## Elastic constant C11, Young's modulus and bulk modulus of crystals that contain titanium

We report here the elastic constant C11, Young's modulus and bulk modulus of 7 crystals that contain titanium, as calculated at the PET-OMat-S level in UPET 0.3.1.

```json
[
  {"crystal": "Ti2VC2N (I4mm)", "C11 (GPa)": 506.2, "Young's modulus (GPa)": 435, "bulk modulus (GPa)": 265.23},
  {"crystal": "Ti2NbCN2 (P3m1)", "C11 (GPa)": 461.5, "Young's modulus (GPa)": 377, "bulk modulus (GPa)": 264.81},
  {"crystal": "ZrTi2CN2 (P3m1)", "C11 (GPa)": 448.5, "Young's modulus (GPa)": 387, "bulk modulus (GPa)": 248.48},
  {"crystal": "TiOs (CsCl type)", "C11 (GPa)": 441.6, "Young's modulus (GPa)": 337, "bulk modulus (GPa)": 242.66},
  {"crystal": "TiTaN (P3m1)", "C11 (GPa)": 404.8, "Young's modulus (GPa)": 266, "bulk modulus (GPa)": 220.67},
  {"crystal": "TiAl3Co4 (Im-3m)", "C11 (GPa)": 217.3, "Young's modulus (GPa)": 185, "bulk modulus (GPa)": 171.66},
  {"crystal": "TiGa5Cu2 (I4/mmm)", "C11 (GPa)": 151.1, "Young's modulus (GPa)": 89, "bulk modulus (GPa)": 93.62}
]
```

Ti2VC2N shows the highest Young's modulus (435 GPa) and TiGa5Cu2 the lowest (89 GPa). The Young's modulus and the bulk modulus broadly increase together across the table. ZrTi2CN2 and Ti2NbCN2 depart from this pattern: with 387 GPa against 377 GPa, ZrTi2CN2 has the higher Young's modulus, yet its bulk modulus of 248.48 GPa is lower than the 264.81 GPa found for Ti2NbCN2. The mean Young's modulus is 400 GPa for the 3 crystals that contain carbon and 219 GPa for those that do not.